Using PBEsol as implemented in VASP, we obtain the mean nearest-neighbour distance and density of states near the Fermi level of 10 crystals of space group P-3m1 that contain carbon, shown in the table.

\begin{tabular}{lrr}
\hline
crystal & mean nearest-neighbour distance (Å) & DOS within 0.2 eV of the Fermi level (states/eV per atom) \\
\hline
Hf2AlC3 & 2.241 & 0.446 \\
Ta2CrC3 & 2.147 & 0.394 \\
Al2Mo4CN & 2.271 & 0.790 \\
NaInB2C2 & 1.998 & 0.244 \\
NaAgB2C2 & 1.959 & 0.105 \\
Ti2CrCN2 & 2.085 & 0.305 \\
CuAgB2C2 & 1.905 & 0.172 \\
Nb3CO2 & 2.195 & 0.383 \\
TiTaC & 2.145 & 0.877 \\
Ta5VC4 & 2.141 & 0.638 \\
\hline
\end{tabular}

Crystals with a larger mean nearest-neighbour distance tend to have a higher density of states near the Fermi level as well, although the trend is not strict. Hf2AlC3 departs from this trend: its mean nearest-neighbour distance is larger than that of TiTaC (2.241 Å against 2.145 Å), yet its density of states near the Fermi level is lower (0.446 states/eV per atom against 0.877 states/eV per atom). Another exception involves Nb3CO2 and Ta5VC4. The mean nearest-neighbour distance of Nb3CO2 is larger, at 2.195 Å compared with 2.141 Å, but its density of states near the Fermi level of 0.383 states/eV per atom is lower than the 0.638 states/eV per atom of Ta5VC4. Although the mean nearest-neighbour distance of Ta2CrC3 (2.147 Å) is close to that of TiTaC (2.145 Å), the two differ clearly in density of states near the Fermi level, with 0.394 states/eV per atom and 0.877 states/eV per atom. With 2.271 Å, Al2Mo4CN tops the table in mean nearest-neighbour distance, and CuAgB2C2 comes last with 1.905 Å.